None of the values in this table are measured. The mean nearest-neighbour distance, minimum optical phonon frequency and density of these 17 crystals of space group Pmm2 come from MACE-MPA-0 calculations carried out in MACE.

| crystal | mean nearest-neighbour distance (Å) | min. optical phonon at Γ (cm⁻¹) | density (g/cm³) |
|---|---|---|---|
| ZrTi3Si4 | 2.6127 | 86.3 | 4.6 |
| Pd5Re3 | 2.7211 | 58.3 | 15.1 |
| In3Ni3Sb2 | 2.5999 | 29.9 | 7.5 |
| Zn3BiP | 2.5495 | 20.0 | 6.4 |
| Ge2Sn2TeSeS2 | 2.7095 | -130.4 | 5.1 |
| Cu3Pd3Sn2 | 2.7351 | 72.5 | 10.0 |
| TaCo5CuRu | 2.5289 | 93.6 | 10.9 |
| Al2CuAg | 2.6812 | 91.9 | 6.2 |
| K2TaNbSe6 | 2.6599 | 17.6 | 4.7 |
| Ta3Co5Rh2Ru2 | 2.6486 | 83.0 | 12.8 |
| In3Au3Sb2 | 2.7877 | 10.4 | 9.3 |
| Zr2HfTa3N6 | 2.2263 | -111.4 | 11.9 |
| BaHf2SnO6 | 2.1792 | 10.7 | 7.9 |
| Co3Cu3Sn2 | 2.5877 | 82.4 | 9.3 |
| YGaIn2P4 | 2.6881 | -110.3 | 5.1 |
| HfTa3Si4 | 2.6140 | -68.6 | 10.7 |
| Ba2SrTi3O9 | 2.0846 | -124.6 | 5.5 |

If we sort the table by minimum optical phonon frequency, TaCo5CuRu comes out on top with 93.6 cm⁻¹ and Ge2Sn2TeSeS2 at the bottom with -130.4 cm⁻¹. Sorting the table by minimum optical phonon frequency does not put the density in any recognisable order. It helps to group the crystals. Those that contain copper, 4 in all, have a mean minimum optical phonon frequency of 85.1 cm⁻¹, while the others come to -17.6 cm⁻¹. Take TaCo5CuRu and Al2CuAg. Their minimum optical phonon frequencies are close, 93.6 cm⁻¹ and 91.9 cm⁻¹, while their densities are clearly apart, 10.9 g/cm³ and 6.2 g/cm³.

In the table of phonon frequencies, a negative value stands for an imaginary frequency. An imaginary frequency tells us that the structure is not stable in this form.